Here you will find 21 point defects in crystals that contain scandium with their distance to the site's neighbours and change in volume per atom, each value calculated using MACE-MPA-0 as implemented in MACE 0.3.16.

```
crystal     crystal structure                                          defect  mean distance to neighbours (Å)  change in volume (%)
ScTe                 P6_3/mmc                                           25% W                             2.78                -3.627
YScN2                    P3m1                      Mn-doped, cell of 36 atoms                             2.27                -1.152
Sc5AlN6                  C2/m                       O-doped, cell of 24 atoms                             2.27                -0.656
YSc6N7                   R-3m                                         14.3% O                             2.33                -0.457
SrSc2O4                  Cmcm                      La-doped, cell of 42 atoms                             2.48                -0.269
NaScAg2As2              P-62m                      Zr-doped, cell of 36 atoms                             3.23                -0.032
ScNi2             cubic Laves                      Hf-doped, cell of 24 atoms                             2.88                 0.007
ScAlO3                     R3                      Zr-doped, cell of 40 atoms                             2.16                 0.082
ScInCu2O4               P-3m1                                        12.5% Mg                             1.89                 0.121
YSc2InN4                 Pmm2  12.5% C, +2% biaxial strain in the (001) plane                             2.36                 0.314
LaScSi2O7                  C2                                         4.76% N                             1.67                 0.679
ScHf2Nb                  Pmm2                                        12.5% Na                             3.16                 0.720
Sc3PO7                    R3m                                         3.57% F                             1.68                 0.770
ScAlN2                     Cm                                        8.33% Sr                             2.44                 1.964
Sc2O3                    C2/m                       P-doped, cell of 45 atoms                             2.50                 2.613
Ba2ScTaO6                Pmm2                      Cl-doped, cell of 40 atoms                             2.49                 2.727
ScGa2InO6                  R3                                         16.7% N                             2.10                 2.981
ScZnInO4                  R3m                      Pb-doped, cell of 28 atoms                             2.27                 3.691
ThSc3As4                Pm-3m                                          25% Sn                             2.88                 4.281
ScAl3O6                 P-3m1                                        16.7% Sn                             2.18                 7.468
Sc3InN4                  R-3m                                           25% O                             2.50                 9.504
```

The change in volume per atom does not appear to depend in any clear way on the distance to the site's neighbours for these crystals.